Below are 12 crystals that contain copper with their density of states near the Fermi level and net spin moment per atom, as calculated using GPAW with PBEsol.

```
crystal	structure	DOS within 0.2 eV of the Fermi level (states/eV per atom)	net moment per atom (μB)
Mn2Cu3	C2/m	0.8	1.26
Co3Cu2	C2/m	1.0	0.96
Co3Cu2	P-3m1	0.7	0.93
Co3Cu3Pt2	P-4m2	1.1	0.76
VFeCu2Sb2	P4mm	1.2	0.75
Cr2CuS4	P2/m	0.5	0.72
FeCuTeSe	R3m	0.7	0.67
MnAlCdCu	P4mm	0.4	0.65
MnCoCu2O4	I-4m2	0.4	0.57
KCrCuN2	P-4m2	0.4	0.39
KMnCu3S4	P-43m	0.6	0.33
MgCuF4	Cmmm	0.5	0.17
```

By and large, net spin moment per atom increases along with density of states near the Fermi level across these crystals. One exception: VFeCu2Sb2 has the higher density of states near the Fermi level (1.2 states/eV per atom against 0.8 states/eV per atom for Mn2Cu3), yet its net spin moment per atom (0.75 μB) is smaller than that of Mn2Cu3 (1.26 μB). Another departure from the trend involves KMnCu3S4 and MnAlCdCu. Although the density of states near the Fermi level of KMnCu3S4 is higher (0.6 states/eV per atom versus 0.4 states/eV per atom), its net spin moment per atom of 0.33 μB is smaller than the value of 0.65 μB for MnAlCdCu.